## Results for films that contain carbon, density of states near the Fermi level and work function

Here are calculated values for 11 films that contain carbon, covering density of states near the Fermi level and work function, obtained with rev-vdW-DF2 using CP2K 2026.2. The geometries used here come from an earlier relaxation with r2SCAN.

```
crystal         crystal structure    film  DOS within 0.2 eV of the Fermi level (states/eV per atom)  work function (eV)
Ta2CN(110)                 Cmc2_1   4.1 Å                                                      0.701                3.31
HfTaNbC3(010)                Imm2   9.0 Å                                                      0.239                3.71
Ti3CN2(010)                  Cmmm  12.7 Å                                                      0.370                3.73
TaNbC(11-20)                 P3m1   7.8 Å                                                      0.610                3.83
Ta2C(11-20)             CdI2 type   7.7 Å                                                      0.616                3.89
Hf2SiC(100)                  Imm2   9.3 Å                                                      0.728                4.10
TaNbCN(11-20)                P3m1   4.5 Å                                                      0.675                4.38
TaC(110)              zinc blende   8.5 Å                                                      0.310                4.40
Nb2PC(11-20)             P6_3/mmc   6.5 Å                                                      0.584                4.46
WMo2C3(010)                    Cm   8.7 Å                                                      0.422                4.47
Si3Ge2C(11-20)               P3m1   5.5 Å                                                      0.388                4.93
```

Sorting by density of states near the Fermi level tells little about the work function here, as the two do not appear to be related. The density of states near the Fermi level is highest for Hf2SiC(100), at 0.728 states/eV per atom, and lowest for HfTaNbC3(010), at 0.239 states/eV per atom.